Below are the minimum direct gap, ionisation energy and electron affinity of 8 films that contain lithium, all calculated with PBE+D3(BJ) in GPAW 26.7.0. These calculations start from structures that had already been relaxed with PBEsol.

| crystal | crystal structure | film | minimum direct gap (eV) | ionisation energy (eV) | electron affinity (eV) |
|---|---|---|---|---|---|
| LiF(001) | rock salt | 22.0 Å | 6.951 | 7.62 | 0.8 |
| Li2HCl(10-10) | R-3m | 6.7 Å | 3.168 | 4.48 | 1.3 |
| Na4Li2S3(111) | – | 11 Å, Li at the surface | 2.790 | 5.15 | 2.4 |
| Li3AlGa2O6(010) | C2/m | 4.3 Å | 2.055 | 5.23 | 3.2 |
| LiGaS2(10-10) | P-3m1 | 9.2 Å | 1.760 | 6.23 | 4.6 |
| LiInTe2(11-20) | P3m1 | 9.0 Å | 1.135 | 5.52 | 4.4 |
| LiSbTe2(11-20) | R-3m | 8.5 Å | 1.026 | 4.49 | 3.8 |
| LiSbS2(001) | C2/c | 5.5 Å | 0.709 | 4.63 | 3.9 |

On the whole, the minimum direct gap falls as the electron affinity rises in this table. Against this, LiGaS2(10-10) has a larger electron affinity than LiSbTe2(11-20) (4.6 eV against 3.8 eV), while its minimum direct gap is larger: 1.760 eV against 1.026 eV. The largest minimum direct gap belongs to LiF(001) (6.951 eV), while LiSbS2(001) has the smallest (0.709 eV).